# The band gap and ionisation energy of films with (10-10) faces

The table below collects the band gap and ionisation energy of 12 films with (10-10) faces, all of them calculated with HSE06 in VASP 6.6.1. Before these calculations were made, the structures had been relaxed with a different method, PBE.

| crystal | crystal structure | film | band gap (eV) | ionisation energy (eV) |
|---|---|---|---|---|
| MgO(10-10) | P6_3/mmc | 18.3 Å | 4.54 | 6.387 |
| LiCl(10-10) | wurtzite | 13.6 Å | 7.06 | 8.489 |
| InAs(10-10) | wurtzite | 7.5 Å | 1.38 | 5.298 |
| Rb2SnF6(10-10) | P-3m1 | 10.7 Å | 7.57 | 9.143 |
| CdS(10-10) | P6_3mc | 7.3 Å | 2.35 | 6.433 |
| HfSiO4(10-10) | P6_3mc | 5.1 Å | 6.07 | 8.773 |
| NaS(10-10) | P-62m | 4.4 Å | 2.29 | 4.169 |
| ScAl3O6(10-10) | P-3m1 | 10.9 Å | 4.65 | 7.303 |
| HgS(10-10) | P6_3mc | 7.4 Å | 1.29 | 6.130 |
| LiI(10-10) | wurtzite | 7.9 Å | 5.44 | 7.328 |
| InSb(10-10) | wurtzite | 8.1 Å | 1.25 | 4.975 |
| CdZnS2(10-10) | P6_3mc | 3.5 Å | 3.14 | 6.423 |

Of the crystals listed, Rb2SnF6(10-10) has the largest band gap, 7.57 eV, and InSb(10-10) the smallest, at 1.25 eV. The band gap and the ionisation energy tend to go together: where the band gap is larger, the ionisation energy is mostly higher as well. The tendency does not hold everywhere. Compared with CdS(10-10), MgO(10-10) has the larger band gap (4.54 eV against 2.35 eV) but an ionisation energy that is lower, 6.387 eV against 6.433 eV. Grouping the crystals shows a mean band gap of 2.27 eV for the 4 that contain sulfur, set against 4.75 eV for all the others.